Worked example: elastic constant C44 and density of crystals of the CsCl type

Here we look at 10 crystals of the CsCl type. Their elastic constant C44 and density were calculated with LDA, using VASP, and are collected in the table.

| crystal | C44 (GPa) | density (g/cm³) |
|---|---|---|
| MnMo | 88.04 | 9.9 |
| AlRu | 140.54 | 8.2 |
| AlNi | 133.01 | 6.2 |
| VCr | 36.65 | 7.4 |
| MgTl | 9.23 | 8.3 |
| SrHg | 24.48 | 8.3 |
| AlIr | 140.48 | 13.8 |
| VMo | 56.86 | 8.9 |
| CaHg | 34.75 | 8.1 |
| MgHg | 27.58 | 9.5 |

The highest elastic constant C44 in the table is that of AlRu, at 140.54 GPa. At the other end stands MgTl, with 9.23 GPa. Knowing the density of a crystal here tells us little about its elastic constant C44. An almost equal density does not guarantee a similar elastic constant C44. AlRu and CaHg have densities of 8.2 g/cm³ and 8.1 g/cm³, yet elastic constants C44 of 140.54 GPa and 34.75 GPa.